Table of outward shift of the neighbours, maximum shift of a host atom and defect formation energy for point defects in crystals that contain tin

Calculations with SevenNet-l3i5 in SevenNet give the outward shift of the neighbours, maximum shift of a host atom and defect formation energy listed below for 14 point defects in crystals that contain tin.

| crystal | crystal structure | defect | mean outward shift of neighbours (Å) | max. shift of a host atom (Å) | defect formation energy (eV) |
|---|---|---|---|---|---|
| SnSe2 | – | Se-on-Sn antisite, sheet, cell of 36 atoms | -0.03 | 0.0 | 2.431 |
| TiSnPb2O6 | R3m | Sn-on-Pb antisite (site 1 of 2), cell of 30 atoms | -0.05 | 0.1 | 0.392 |
| ZnSnP2 | P-4m2 | Zn-on-Sn antisite, cell of 32 atoms | -0.12 | 0.1 | 0.220 |
| GeSnO4 | Cmmm | Ge-on-Sn antisite, cell of 24 atoms | -0.10 | 0.1 | 0.233 |
| Cu2ZnSnS4 | I-4 | Zn vacancy, cell of 31 atoms | -0.09 | 0.1 | 2.079 |
| Ge5Sn | Cm | Sn-on-Ge antisite (site 10 of 10), cell of 36 atoms | 0.15 | 0.2 | -0.102 |
| VFe2Sn | Heusler | Sn-on-Fe antisite, cell of 32 atoms | 0.17 | 0.2 | 2.606 |
| AgPd2Sn2 | P3m1 | Pd vacancy (next to 3 Ag, 3 Pd and 5 Sn), cell of 29 atoms | -0.10 | 0.2 | 0.842 |
| Cu2AgSn | P2_1/m | Ag vacancy, cell of 31 atoms | -0.06 | 0.2 | 0.329 |
| Si2Ge3Sn | P3m1 | Si-on-Sn antisite (site 1 of 2), cell of 36 atoms | -0.20 | 0.2 | -0.067 |
| SiGe4Sn3 | P3m1 | Sn-on-Si antisite, cell of 32 atoms | 0.19 | 0.3 | -0.118 |
| Ba2ZrSnO6 | P4/mmm | O vacancy (next to 1 Sn and 1 Zr), cell of 29 atoms | -0.05 | 0.3 | 4.231 |
| ZnSnAsP | Cc | P vacancy, cell of 31 atoms | 0.04 | 0.5 | 1.367 |
| Si11Sn | R3 | Si vacancy (site 2 of 7), cell of 23 atoms | -0.24 | 0.5 | 2.251 |

The defect formation energy is highest for the O vacancy in Ba2ZrSnO6, at 4.231 eV, and lowest for the Sn-on-Si antisite in SiGe4Sn3, at -0.118 eV. Knowing the defect formation energy of a crystal in this table gives no clear indication of its maximum shift of a host atom. All defects considered are neutral. Their energies are given for atoms exchanged with the pure elements.